## Computed outward shift of the neighbours and maximum atomic spin moment for point defects in crystals that contain cobalt

The table below collects the outward shift of the neighbours and maximum atomic spin moment for 14 point defects in crystals that contain cobalt, computed with r2SCAN in VASP.

| crystal | crystal structure | defect | mean outward shift of neighbours (Å) | max. spin moment of an atom (μB) |
|---|---|---|---|---|
| CaCo2P2 | I4/mmm | P-on-Co antisite, cell of 25 atoms | 0.18 | 0.8 |
| Zn2Co3O8 | P6_3mc | Zn-on-Co antisite, cell of 26 atoms | 0.12 | 0.9 |
| Cr2CoO4 | spinel | Co vacancy, cell of 27 atoms | 0.11 | 2.8 |
| Ta2CoO6 | P4_2/mnm | Co-on-Ta antisite, cell of 36 atoms | 0.07 | 3.0 |
| BaCoO3 | P6_3/mmc | Ba vacancy, cell of 29 atoms | 0.06 | 1.0 |
| Co4SiGe | Pmc2_1 | Ge-on-Co antisite (next to 8 Co, 2 Ge and 3 Si), cell of 24 atoms | 0.04 | 1.4 |
| CoNi3 | Cmmm | Ni-on-Co antisite, cell of 32 atoms | 0.00 | 1.9 |
| CoMo15 | Pm-3m | Mo vacancy (site 1 of 4), cell of 31 atoms | -0.02 | 1.8 |
| TiAlCo4 | F-43m | Co-on-Al antisite, cell of 24 atoms | -0.02 | 1.8 |
| CoNi | R-3m | Ni vacancy, cell of 31 atoms | -0.03 | 1.9 |
| Al5Co2 | P6_3/mmc | Co-on-Al antisite (next to 8 Al and 4 Co), cell of 28 atoms | -0.04 | 1.7 |
| TiCo2 | cubic Laves | Co-on-Ti antisite, cell of 24 atoms | -0.05 | 1.8 |
| Al2CoRh | P4/mmm | Co vacancy, cell of 31 atoms | -0.05 | 0.6 |
| FeCo | CsCl type | Co vacancy, cell of 31 atoms | -0.07 | 3.1 |

If we look down the outward shift of the neighbours column, the P-on-Co antisite in CaCo2P2 has the largest outward shift of the neighbours, 0.18 Å, while the Co vacancy in FeCo has the smallest outward shift of the neighbours, -0.07 Å. Sorting these crystals by maximum atomic spin moment tells us nothing clear about their outward shift of the neighbours.